# Screening crystals of space group P2_1/c that contain fluorine by maximum atomic spin moment, volume per atom and formation energy

Here we give the maximum atomic spin moment, volume per atom and formation energy for 17 crystals of space group P2_1/c that contain fluorine. These are calculated values, obtained with PBE+U in VASP.

```
crystal     max. spin moment of an atom (μB)  volume per atom (Å³)  formation energy (eV/atom)
NaFeF4                                   4.4                  13.6                      −2.823
In2CoF8                                  2.8                  14.0                      −2.606
LiVF6                                    0.0                  13.8                      −2.989
Na2TlFeF6                                4.4                  15.7                      −2.697
NiSeO3F                                  1.7                  12.9                      −1.341
CoAu2F8                                  2.8                  15.5                      −1.675
K3GdF6                                   6.8                  19.9                      −3.580
CrAgF5                                   2.8                  14.4                      −2.322
Rb2MnNiF8                                3.1                  15.9                      −2.703
VCuOF4                                   0.9                  12.5                      −2.393
NaLi2VF6                                 1.9                  11.7                      −3.182
NaLi2NiF6                                2.3                  11.2                      −2.662
CoTeO3F                                  3.1                  13.3                      −1.611
Fe3CuO2F6                                4.3                  11.9                      −2.138
FeAgF4                                   4.4                  14.5                      −2.194
NiHgF4                                   1.8                  14.4                      −1.999
MnCrCd2F10                               3.8                  14.8                      −2.731
```

The maximum atomic spin moment and the formation energy appear to vary independently here. Mean formation energy: −1.871 eV/atom for the 4 crystals that contain oxygen, −2.628 eV/atom for all others. The highest formation energy in the table, −1.341 eV/atom, is found for NiSeO3F. At the other end, K3GdF6 has the lowest formation energy, −3.580 eV/atom.